Crystals that contain tantalum and their densities of states near the Fermi level

Listed here are 9 crystals that contain tantalum with their densities of states near the Fermi level, calculated with PBEsol in VASP. We took the structures from earlier relaxations with PBE. The column for mean atomic mass is derived from the formula alone.

| crystal | DOS within 0.2 eV of the Fermi level (states/eV per atom) | mean atomic mass (u) |
|---|---|---|
| TiTaSi4 (F222) | 0.263 | 56.86 |
| Ba2TiTaO6 (P4/mmm) | 0.230 | 59.95 |
| TaVC2 (R-3m) | 0.418 | 63.98 |
| HfTa2V2C5 (Imm2) | 0.427 | 70.23 |
| TaWSi4 (Cmmm) | 0.240 | 79.52 |
| HfTaNbC3 (P3m1) | 0.278 | 81.40 |
| Ta3NbC4 (P4/mmm) | 0.336 | 85.47 |
| Ta2WMo3 (Amm2) | 0.510 | 138.93 |
| TaW2 (P-3m1) | 0.446 | 182.88 |

The density of states near the Fermi level is highest for Ta2WMo3 and lowest for Ba2TiTaO6. Crystals with a higher density of states near the Fermi level mostly have a higher mean atomic mass as well. Compare TaVC2 and TaWSi4. The density of states near the Fermi level is 0.418 states/eV per atom for TaVC2 and 0.240 states/eV per atom for TaWSi4. The mean atomic mass of TaVC2, 63.98 u, is nevertheless lower than that of TaWSi4, 79.52 u.

Whether every crystal here can be made is not shown by calculations of this kind. Some of them exist only on paper.